# Numerical experiment: formation energy, bulk modulus, refractive index and Poisson's ratio of crystals of space group I-4

Recorded below are the formation energy, bulk modulus, refractive index and Poisson's ratio of 18 crystals of space group I-4. Every value was calculated with PBEsol using the unnamed code.

\begin{tabular}{lrrrr}
\hline
crystal & formation energy (eV/atom) & bulk modulus (GPa) & long-wavelength refractive index & Poisson's ratio \\
\hline
Na2GaInS4 & -0.922 & 32 & 2.17 & 0.351 \\
Ba2SiGeN4 & -0.883 & 125 & 2.51 & 0.322 \\
MgGa2Se4 & -0.762 & 36 & 2.62 & 0.272 \\
CaMgGaAgSe4 & -0.920 & 48 & 2.50 & 0.412 \\
LiCdAgSiS4 & -0.736 & 54 & 2.40 & 0.344 \\
Al5AsN4 & -1.058 & 160 & 2.52 & 0.271 \\
ZrHf5N8 & -1.474 & 133 & 2.59 & 0.419 \\
BPO4 & -2.388 & 57 & 1.63 & 0.111 \\
Ga2CdSe4 & -0.592 & 37 & 2.79 & 0.265 \\
Si5GeN8 & -0.961 & 250 & 2.21 & 0.269 \\
AlAg2BS4 & -0.530 & 88 & 2.65 & 0.376 \\
LaYV2O8 & -3.055 & 144 & 2.24 & 0.334 \\
AlAgSiTe4 & -0.189 & 34 & 3.28 & 0.261 \\
Ga5AsP4 & -0.389 & 82 & 3.33 & 0.241 \\
MgZnGaAgS4 & -0.828 & 70 & 2.46 & 0.350 \\
LiAgB2Se4 & -0.318 & 71 & 2.80 & 0.328 \\
Si4SnC5 & -0.037 & 203 & 2.79 & 0.188 \\
AlCu2BSe4 & -0.353 & 86 & 3.02 & 0.305 \\
\hline
\end{tabular}

The refractive index and the formation energy broadly go together: crystals whose refractive index is higher mostly have a higher formation energy. The tendency fails for ZrHf5N8 relative to LiCdAgSiS4: the refractive index is higher for ZrHf5N8 (2.59, as against 2.40), whereas the formation energy is lower (−1.474 eV/atom, as against −0.736 eV/atom).